Calculated degree of spin polarisation near the Fermi level and net spin moment per atom for crystals that contain iron

The degree of spin polarisation near the Fermi level and net spin moment per atom of 14 crystals that contain iron are tabulated below. I obtained them from calculations with PBE+rVV10L, carried out in VASP. All structures used here had already been relaxed with PBE. I derived the mean atomic mass from each formula. It is not an output of the calculations.

| crystal | structure | mean atomic mass (u) | degree of spin polarisation (%) | net moment per atom (μB) |
|---|---|---|---|---|
| CrFeBP | Pmn2_1 | 37.41 | 35.2 | 0.5 |
| MnFeB8 | C2/m | 19.73 | 26.2 | 0.0 |
| MnFeO3 | R-3 | 31.76 | 100.0 | 0.2 |
| FePd4 | R-3m | 96.30 | 27.0 | 0.8 |
| FeCoPt | Imm2 | 103.29 | 69.6 | 1.6 |
| MnFe5Ge2Sn2 | Cm | 71.68 | 5.8 | 1.1 |
| FeCo | Cmmm | 57.39 | 58.1 | 2.1 |
| FeCu4 | R-3m | 62.01 | 36.4 | 0.5 |
| Fe3CoB2 | Fmm2 | 41.35 | 17.3 | 1.1 |
| FeAu4 | R-3m | 168.75 | 51.4 | 0.6 |
| ZrTiFe2H2 | Amm2 | 42.13 | 17.7 | 0.1 |
| GaFe6Pt | P4/mmm | 74.98 | 45.0 | 1.8 |
| Fe2Ni5Ir | I4/mmm | 74.67 | 36.6 | 1.2 |
| La2AlFeO6 | P4/mmm | 45.66 | 56.9 | 0.2 |

The degree of spin polarisation near the Fermi level ranges from 5.8 % for MnFe5Ge2Sn2 to 100.0 % for MnFeO3. Comparing degree of spin polarisation near the Fermi level with net spin moment per atom across these crystals gives no recognisable trend.